Crystals of three elements: longitudinal speed of sound and estimated Vickers hardness

Below are LDA results for 14 crystals of three elements. The calculations were run in CP2K and give the longitudinal speed of sound and estimated Vickers hardness of each crystal.

```
crystal           longitudinal speed of sound (km/s)  estimated Vickers hardness (GPa)
AlBN2 (P3m1)                                  11.711                             24.03
Al3PN2 (Imm2)                                  9.254                             12.87
B4As3N (P-43m)                                 8.545                             23.93
Al2PN (R3m)                                    8.338                              9.04
B4SbAs3 (P-43m)                                7.187                             18.24
Al5As2P3 (I-4m2)                               6.952                              7.05
B4Sb3As (P-43m)                                6.379                             15.18
Al4As3P (Amm2)                                 6.277                              6.70
Al3GaSb4 (P-43m)                               4.626                              4.96
GaAlSb2 (Pmn2_1)                               4.458                              4.95
In3As2P (I-4m2)                                4.335                              4.46
In3Sb2P (Imm2)                                 3.935                              3.85
GaInSb2 (P-4m2)                                3.858                              4.04
In4Sb3P (P-4m2)                                3.838                              3.66
```

The longitudinal speed of sound generally increases with the estimated Vickers hardness. This holds for most, though not necessarily all, of the crystals. An example against the trend is B4SbAs3. Its estimated Vickers hardness of 18.24 GPa exceeds the 12.87 GPa of Al3PN2. Its longitudinal speed of sound of 7.187 km/s is nonetheless lower than that of Al3PN2, which is 9.254 km/s. The estimated Vickers hardness of AlBN2 is the highest in this set, at 24.03 GPa. At the other end, In4Sb3P has an estimated Vickers hardness of 3.66 GPa. AlBN2 and B4As3N are almost equal in estimated Vickers hardness. They are far apart in longitudinal speed of sound: 11.711 km/s against 8.545 km/s. Their values of estimated Vickers hardness are 24.03 GPa and 23.93 GPa. Averaged over the 4 crystals that contain boron, the estimated Vickers hardness is 20.34 GPa. Averaged over the rest, it is 6.16 GPa.